The data cover 13 crystals of space group P3m1 that contain sulfur. For each one the table gives the density of states near the Fermi level and volume per atom. We calculated them with PBEsol, using Quantum ESPRESSO 7.5.

```
crystal	DOS within 0.2 eV of the Fermi level (states/eV per atom)	volume per atom (Å³)
Mn2FeSe2S	0.63	15.7
PtTeS	0.27	20.2
Mn2NiSe2S	0.44	16.0
Mn2CuSe2S	0.41	16.5
GaAgSO	0.39	16.3
TiMoSeS	0.70	15.1
GaCuSO	0.31	14.8
LiNiSeS	0.65	15.2
GaCuSeS	0.24	20.2
GaAuSO	0.48	16.3
GaCuS2	0.10	18.5
ZnSnPbS3	0.06	21.7
Mn2PdSe2S	0.34	17.1
```

TiMoSeS has the highest density of states near the Fermi level in the table, 0.70 states/eV per atom. ZnSnPbS3 has the lowest density of states near the Fermi level, 0.06 states/eV per atom. Crystals with a higher density of states near the Fermi level mostly have a smaller volume per atom. There are exceptions. One exception is GaAuSO. It has a higher density of states near the Fermi level than GaCuSO (0.48 states/eV per atom against 0.31 states/eV per atom), but its volume per atom is larger (16.3 Å³ against 14.8 Å³). Series with one element going down a group: GaCuSO 0.31 states/eV per atom, GaAgSO 0.39 states/eV per atom, GaAuSO 0.48 states/eV per atom. Each step gives a higher value of density of states near the Fermi level. The 7 crystals that contain selenium have a mean density of states near the Fermi level of 0.49 states/eV per atom. The others have a mean of 0.27 states/eV per atom.